## Calculated band gaps of crystals of two elements

The band gaps listed here for 10 crystals of two elements are calculated values (PBEsol+U, Quantum ESPRESSO). Structures were relaxed beforehand with PBE. The mean atomic mass is given by the formula rather than calculated.

```
crystal,structure,mean atomic mass (u),band gap (eV)
TiO2,C2/m,26.62,3.02
TiO2,P4_2/mnm,26.62,2.10
TiO2,I4_1/amd,26.62,2.42
TiO2,fluorite,26.62,1.73
TiO2,Pnma,26.62,3.25
NiO,R-3m,37.35,2.66
ZnO,rock salt,40.69,0.99
ZnTe,wurtzite,96.49,1.07
CdTe,wurtzite,120.00,0.50
HgTe,wurtzite,164.09,0.00
```

In this table, a higher mean atomic mass usually comes with a smaller band gap. Not every pair fits. Although the mean atomic mass of NiO is higher than that of TiO2 (fluorite) (37.35 u, 26.62 u), its band gap, 2.66 eV, is larger than the 1.73 eV of TiO2 (fluorite). Averaged over the 3 crystals that contain tellurium, the band gap is 0.52 eV, against 2.31 eV for the rest.